Calculated mean nearest-neighbour distance and density of elemental crystals

The following table presents calculated values of the mean nearest-neighbour distance and density for 13 elemental crystals. The calculations were performed in UPET with PET-OMat-S.

```
crystal,mean nearest-neighbour distance (Å),density (g/cm³)
Pd (bcc),2.71,11.5
Pb (bcc),3.45,10.9
Nb (bcc),2.87,8.4
Ni (bcc),2.41,9.0
Mo (Cccm),2.66,9.9
Ni (P6_3/mmc),2.48,9.0
Ta (P6/mmm),2.72,16.1
Mg (bcc),3.09,1.8
As (R-3m),2.56,5.5
Au (C2/m),2.87,18.2
Ru (bcc),2.65,11.7
Ge (R-3),2.51,5.6
Cu (P6_3/mmc),2.55,8.9
```

The mean nearest-neighbour distance ranges from 2.41 Å for Ni (bcc) to 3.45 Å for Pb. Within this table, the density and the mean nearest-neighbour distance show no clear relation to each other.